## Band gap, mean nearest-neighbour distance and density for crystals that contain nitrogen

We calculated the band gap, mean nearest-neighbour distance and density of 8 crystals that contain nitrogen. The method was PBE+D3(BJ), and the program was GPAW 26.7.0. The results are in the table. Unlike the other columns, the mean atomic mass was not computed. It was derived from the formula.

```
crystal           band gap (eV)  mean nearest-neighbour distance (Å)  density (g/cm³)  mean atomic mass (u)
WN (I4/mmm)                0.00                                2.080           14.059                    99
SnNCl (P3m1)               0.86                                2.305            5.052                    56
ScB5N6 (R32)               2.29                                1.507            2.693                    15
HfTiN2Cl2 (Pmm2)           0.98                                2.205            5.034                    54
AlB2N3 (P-6m2)             0.00                                1.594            2.380                    15
Al2PN (Amm2)               0.00                                1.971            2.899                    25
AlAuNCl (R3m)              0.00                                2.090            5.844                    68
HfBrN (Pmmn)               2.11                                2.334            7.151                    91
```

The largest mean nearest-neighbour distance belonged to HfBrN. It came to 2.334 Å. The smallest belonged to ScB5N6, at 1.507 Å. We saw a tendency in the table. Where the mean atomic mass was higher, the mean nearest-neighbour distance was mostly larger too. An exception appeared with WN. Its mean atomic mass of 99 u exceeded the 56 u of SnNCl. Its mean nearest-neighbour distance of 2.080 Å was nonetheless smaller than that of SnNCl, which was 2.305 Å.